Lattice parameter a, band gap and formation energy of crystals of space group I4/mcm that contain selenium

The table lists lattice parameter a, band gap and formation energy for 8 crystals of space group I4/mcm that contain selenium, calculated with PBEsol in VASP.

| crystal | a (Å) | band gap (eV) | formation energy (eV/atom) |
|---|---|---|---|
| ZnPbSe2 | 7.3935 | 0.0 | -0.475 |
| K3SeO4F | 7.2818 | 4.0 | -1.752 |
| GaInSe2 | 7.9038 | 0.0 | -0.467 |
| GaInSe3 | 6.8854 | 0.0 | -0.087 |
| AlTlSe2 | 7.9910 | 0.3 | -0.710 |
| InSe | 7.9307 | 0.0 | -0.413 |
| Na3SeO4F | 6.5291 | 3.4 | -1.634 |
| Tl3SeO4F | 7.4794 | 2.7 | -1.020 |

Sorting by band gap roughly reverses the order by formation energy, with lower formation energies mostly among crystals of larger band gap. The 3 crystals that contain oxygen have a mean band gap of 3.4 eV, the others one of 0.1 eV.